Change in volume per atom and substitution energy across arsenic-doped crystals

The table below lists the change in volume per atom and substitution energy of 13 arsenic-doped crystals, all calculated with rVV10 in the unnamed code.

```
crystal	crystal structure	defect	change in volume (%)	substitution energy (eV)
GeSn6C5	P3m1	As-doped, cell of 36 atoms	4.179	-0.2
TiMo3Te2Se6	Imm2	As-doped, cell of 24 atoms	-0.305	1.3
Ga3Se2S	P3m1	As-doped, cell of 36 atoms	-0.373	1.4
SbTe	P-3m1	As-doped, cell of 48 atoms	-0.608	0.4
Mo2TeSeS2	P3m1	As-doped, cell of 36 atoms	-0.661	1.1
Hf2PtS6	P-3m1	As-doped, cell of 36 atoms	-0.678	2.8
SiTe2	CdI2 type	As-doped, cell of 54 atoms	-0.780	0.5
SnS2	P6_3mc	As-doped, cell of 24 atoms	-1.112	1.5
Mo2Te3S	P3m1	As-doped, cell of 24 atoms	-1.388	0.2
ZrWTe2S2	P-6m2	As-doped, cell of 24 atoms	-1.558	0.6
ScInTe3	Cmc2_1	As-doped, cell of 30 atoms	-1.599	1.2
WMoTe4	P-6m2	As-doped, cell of 24 atoms	-1.787	0.5
W3MoTe4Se4	Pm	As-doped, cell of 24 atoms	-3.199	0.5
```

The change in volume per atom ranges from -3.199 % for As-doped W3MoTe4Se4 up to 4.179 % for As-doped GeSn6C5. As far as this table goes, the substitution energy doesn't follow the change in volume per atom in any consistent way. The 3 crystals that contain tungsten have a mean change in volume per atom of -2.181 %. The rest come to -0.332 %. These are neutral defects, with energies given for atom exchange with the pure elements.